## Computed densities across crystals that contain selenium

The values below are densities of 17 crystals that contain selenium, computed with SevenNet-l3i5 as implemented in SevenNet 0.13.0. The mean atomic mass is not a calculated result but follows from the formula.

| crystal | density (g/cm³) | mean atomic mass (u) |
|---|---|---|
| Hg5Te3Se2 (R3m) | 7.4 | 154 |
| SnPb4Se5 (I4/mmm) | 7.5 | 134 |
| TlAgSe (Pnma) | 8.5 | 130 |
| Te3Se (Im-3m) | 6.4 | 115 |
| YInTeSe (Ima2) | 5.6 | 103 |
| Hf2TiSe6 (Immm) | 7.2 | 98 |
| PdSe (P4_2/m) | 7.5 | 93 |
| Ti2SnPbSe6 (P4/mmm) | 6.0 | 90 |
| Sn4Se7S (C2) | 4.3 | 88 |
| Cd5Se3S2 (C2/m) | 6.3 | 86 |
| BaAg2GeSe2S2 (Fmm2) | 5.1 | 81 |
| Li2AuAsSe4 (P-42m) | 5.0 | 75 |
| ScAlGaInSe6 (R3) | 5.1 | 73 |
| NiSe (NiAs type) | 7.4 | 69 |
| Al5CuSe8 (F-43m) | 4.6 | 59 |
| Ti2Se2O (P-6m2) | 5.1 | 54 |
| CaSeO4 (F-43m) | 3.0 | 31 |

Most crystals with a higher density also show a higher mean atomic mass, although the pattern is not strict. The tendency does not hold for NiSe and YInTeSe. With 7.4 g/cm³ against 5.6 g/cm³, NiSe leads in density, while its mean atomic mass of 69 u is lower than the 103 u of YInTeSe. Density is mean atomic mass divided by volume per atom. For YInTeSe the volume per atom is 30.252 Å³, for NiSe it is 15.396 Å³. This larger volume more than offsets the heavier atoms of YInTeSe, which makes YInTeSe the less dense crystal. Of all entries, TlAgSe has the highest density, 8.5 g/cm³, and CaSeO4 the lowest, 3.0 g/cm³. In density, Hg5Te3Se2 and PdSe are close, at 7.4 g/cm³ and 7.5 g/cm³, yet in mean atomic mass they are well apart, at 154 u and 93 u.